The following table covers 15 crystals that contain lithium. It shows their calculated band gaps, obtained with rSCAN in VASP. The atomic positions and cell shapes had already been relaxed with PBEsol. The present calculations start from those structures. Unlike the other columns, the mean atomic mass was not computed. It is simply read off from the formula.

| crystal | mean atomic mass (u) | band gap (eV) |
|---|---|---|
| Li3SbTe4 (Pm-3m) | 81.62 | 0.000 |
| Li2AuGe (F-43m) | 70.87 | 0.000 |
| Li4GaIn2Bi (R-3m) | 67.01 | 0.000 |
| LiMgIn2 (F-43m) | 65.22 | 0.000 |
| BaLiP (P-6m2) | 58.41 | 0.971 |
| Li3Ag3AsP (P3m1) | 56.29 | 0.000 |
| Li3Au (P4/mmm) | 54.45 | 0.000 |
| Li2Ta3NbAg2O12 (R3) | 52.87 | 2.340 |
| Li3InSe2 (Cmme) | 48.93 | 0.000 |
| LiGa2AgS4 (I-42m) | 47.81 | 1.935 |
| Li2Ga4CuAgS8 (Amm2) | 45.04 | 1.527 |
| Li2PtF6 (P4_2/mnm) | 35.88 | 2.964 |
| LiInFe4O8 (F-43m) | 33.80 | 0.374 |
| Li2BrCl (Pmc2_1) | 32.31 | 5.984 |
| NaLiS3 (Cmc2_1) | 25.22 | 1.268 |

For most crystals here, the band gap and the mean atomic mass change in opposite directions. A larger band gap usually comes with a lower mean atomic mass. Not every pair fits. Compare Li2Ta3NbAg2O12 (band gap 2.340 eV, mean atomic mass 52.87 u) with LiInFe4O8 (band gap 0.374 eV, mean atomic mass 33.80 u). The band gap is larger for Li2Ta3NbAg2O12, and yet the mean atomic mass is higher. Not every crystal in this list is known to be makeable. Calculations like these do not settle that question, and some of the crystals exist only on paper.